In this section we look at 13 crystals of two elements, whose maximum atomic spin moment and degree of spin polarisation near the Fermi level were calculated with RPBE in VASP 6.6.1 and are given in the table below.

| crystal | structure | max. spin moment of an atom (μB) | degree of spin polarisation (%) |
|---|---|---|---|
| CoSi | Pnma | 0.29 | 16 |
| ScNi5 | P6/mmm | 0.41 | 40 |
| CoSi | CsCl type | 0.66 | 59 |
| AlCo | R-3m | 0.81 | 48 |
| VO2 | rutile | 1.07 | 99 |
| VO2 | P4_2/mnm | 1.08 | 99 |
| AlCo | P4/nmm | 1.18 | 36 |
| FeSi | rock salt | 1.60 | 58 |
| FeSi | P6_3/mmc | 1.75 | 54 |
| CoRh | P4/mmm | 1.81 | 31 |
| MnFe3 | P4/mmm | 2.20 | 50 |
| CrN | rock salt | 2.64 | 76 |
| MnZn | CsCl type | 3.15 | 19 |

In the table, MnZn has the largest maximum atomic spin moment and CoSi (Pnma) the smallest, with values of 3.15 μB and 0.29 μB respectively. For these crystals, knowing the degree of spin polarisation near the Fermi level tells us little about the maximum atomic spin moment, since the two are not clearly related here. Averaging over the 5 crystals that contain cobalt, we obtain a maximum atomic spin moment of 0.95 μB, whereas the rest of the table gives 1.74 μB.